This table covers 7 crystals of space group P31m. For each crystal it gives mean nearest-neighbour distance and estimated Vickers hardness, as calculated with MACE-MPA-0+D3(BJ) in MACE 0.3.16.

| crystal | mean nearest-neighbour distance (Å) | estimated Vickers hardness (GPa) |
|---|---|---|
| Al2InSi3C3N3 | 1.8614 | 17 |
| Al5GaN6 | 1.8942 | 16 |
| AlIn2Si3C3N3 | 1.8795 | 15 |
| Al5InP6 | 2.3736 | 6 |
| Al3Ga3SbAs3P2 | 2.4210 | 5 |
| Al3Ga3Sb2As3P | 2.4448 | 5 |
| Ga6As5N | 2.2510 | 5 |

A higher estimated Vickers hardness mostly goes with a smaller mean nearest-neighbour distance. This is a tendency, not a strict rule. The tendency fails for Al5GaN6 and AlIn2Si3C3N3. The estimated Vickers hardness is 16 GPa for Al5GaN6 and 15 GPa for AlIn2Si3C3N3. The mean nearest-neighbour distance is 1.8942 Å for Al5GaN6 and 1.8795 Å for AlIn2Si3C3N3, so that of Al5GaN6 is larger. The mean nearest-neighbour distance is largest for Al3Ga3Sb2As3P (2.4448 Å). It is smallest for Al2InSi3C3N3 (1.8614 Å).